Calculated density, mean nearest-neighbour distance and lattice parameter b: crystals of space group P-1 that contain chlorine

Calculated density, mean nearest-neighbour distance and lattice parameter b of 9 crystals of space group P-1 that contain chlorine are given below. Method: PET-OMat-S+D3(BJ). Program: UPET. Mean atomic mass: from the formula, not from the calculations.

```
crystal,density (g/cm³),mean nearest-neighbour distance (Å),mean atomic mass (u),b (Å)
C8NCl4,2.015,1.46,19,9.950
As2H2C9S2Cl2,2.479,1.46,23,8.543
MgZnBr3Cl,4.038,2.58,61,7.454
AlInAg2Cl8,3.718,2.44,53,7.348
NiH12C12N2Cl4,1.841,1.28,12,7.325
PtH12C12N2Cl4,2.447,1.30,17,7.322
PdH12C12N2Cl4,2.039,1.30,14,7.298
SbI3Cl8,3.437,2.44,66,7.079
Cd3Br4Cl2,4.787,2.72,81,6.840
```

As a tendency, mean nearest-neighbour distance is larger in crystals whose mean atomic mass is higher. Compare SbI3Cl8 and MgZnBr3Cl: mean atomic mass 66 u against 61 u, mean nearest-neighbour distance 2.44 Å against 2.58 Å. Here the higher mean atomic mass comes with a mean nearest-neighbour distance that is smaller. The mean nearest-neighbour distance of Cd3Br4Cl2, 2.72 Å, is the largest in the table. That of NiH12C12N2Cl4, 1.28 Å, is the smallest.